The table below lists the refractive index, band gap, mean nearest-neighbour distance and static permittivity of 8 crystals that contain tellurium, all calculated with r2SCAN in the unnamed code.

| crystal | structure | long-wavelength refractive index | band gap (eV) | mean nearest-neighbour distance (Å) | static relative permittivity |
|---|---|---|---|---|---|
| Tl2TeS4 | I4/m | 2.994 | 1.158 | 2.60 | 27 |
| AlGaTe5 | I-4 | 3.334 | 1.517 | 2.71 | 20 |
| Ca2Mg4TeS5 | C2/m | 2.294 | 2.148 | 2.68 | 17 |
| Sr2TeS | P4/mmm | 2.197 | 2.376 | 3.21 | 17 |
| MgCdTe2 | P3m1 | 2.453 | 1.845 | 2.81 | 9 |
| SrPtTeO6 | P312 | 2.015 | 2.718 | 2.02 | 9 |
| MgCdTeS | Cm | 2.340 | 1.721 | 2.57 | 9 |
| Ga2TeS2 | I4_1md | 2.415 | 2.485 | 2.35 | 8 |

The largest band gap belongs to SrPtTeO6, at 2.718 eV. At the other end sits Tl2TeS4, whose band gap of 1.158 eV is the smallest in the table. One trend stands out: when the refractive index is higher, the band gap is in most cases smaller. Looking closely, Ga2TeS2 and Ca2Mg4TeS5 do not fit the pattern. The refractive index is 2.415 for Ga2TeS2 and 2.294 for Ca2Mg4TeS5, while the band gap is 2.485 eV for Ga2TeS2 and 2.148 eV for Ca2Mg4TeS5, so the band gap of Ga2TeS2 is larger. Even with almost the same refractive index, 2.453 for MgCdTe2 and 2.415 for Ga2TeS2, these two crystals differ clearly in band gap, at 1.845 eV and 2.485 eV.

Calculations of this kind do not tell us whether all of these crystals can be made, and some of them exist only on paper.